Young's modulus and Debye temperature of crystals of four elements: calculated values

Calculations were carried out with SevenNet at the SevenNet-l3i5 level for 15 crystals of four elements. The Young's modulus and Debye temperature obtained are listed below.

```
crystal     structure  Young's modulus (GPa)  elastic Debye temperature (K)
Ca6GeSnO2      P4/mmm                   85.1                         366.93
ThLaPt4Si4       Cmmm                  107.1                         234.98
CoNiCuPd         Pmm2                  161.3                         359.35
Hf2TiTaO8        P2/m                  210.0                         454.63
Zn3CdSe3S         R3m                   51.2                         226.58
CaTi2PbO6        Pmm2                   88.3                         353.12
Ta2Mo2CN        I-4m2                  218.4                         365.71
AlGaIn2O4       P-3m1                  151.6                         434.07
Hf2TaNb2C5        R3m                  412.9                         561.54
NaLiY2S4           Cm                   66.8                         341.02
BaSr2Ti3O9      P-3m1                  246.9                         614.53
MgCdPb2Sb4        I-4                   18.7                         109.07
CoIrSiGe         P2_1                  125.1                         289.05
NbMoCN         P4/mmm                  212.9                         463.76
AlInCd3O6         R3m                   76.6                         294.67
```

The Young's modulus ranges from 18.7 GPa for MgCdPb2Sb4 to 412.9 GPa for Hf2TaNb2C5. Crystals with a higher Young's modulus tend to have a higher Debye temperature as well. Not every pair fits. For ThLaPt4Si4 the Young's modulus is 107.1 GPa and the Debye temperature is 234.98 K. For NaLiY2S4 they are 66.8 GPa and 341.02 K. The Debye temperature of ThLaPt4Si4 is lower, although its Young's modulus is higher. The mean Young's modulus is 281.4 GPa for the 3 crystals that contain carbon and 115.7 GPa for those that do not.